The following density, formation energy, shear modulus and elastic constant C44 values were obtained from UPET calculations with PET-OMat-S. The set comprised 6 crystals that contain cobalt.

| crystal | structure | density (g/cm³) | formation energy (eV/atom) | shear modulus (GPa) | C44 (GPa) |
|---|---|---|---|---|---|
| ZnCo2Te4 | spinel | 6.950 | −0.212 | 27.9 | 32.27 |
| Co4Rh | I4/m | 9.636 | 0.041 | 83.0 | 126.13 |
| Mn2CoCuGeSn | P-6m2 | 8.280 | −0.005 | 34.3 | 21.90 |
| Co6WMo | P-6m2 | 11.455 | −0.081 | 132.0 | 115.89 |
| VFe5Co4 | P4/mmm | 8.110 | −0.061 | 73.1 | 104.99 |
| TiCoCu2 | P4mm | 7.676 | −0.117 | 30.6 | 67.77 |

A higher shear modulus mostly went together with a higher elastic constant C44. Mn2CoCuGeSn and ZnCo2Te4 went against this trend. Mn2CoCuGeSn had the higher shear modulus of the two (34.3 GPa against 27.9 GPa), yet its elastic constant C44 was lower: 21.90 GPa against 32.27 GPa. Co4Rh came out with the highest elastic constant C44, 126.13 GPa. At the other end, Mn2CoCuGeSn gave 21.90 GPa.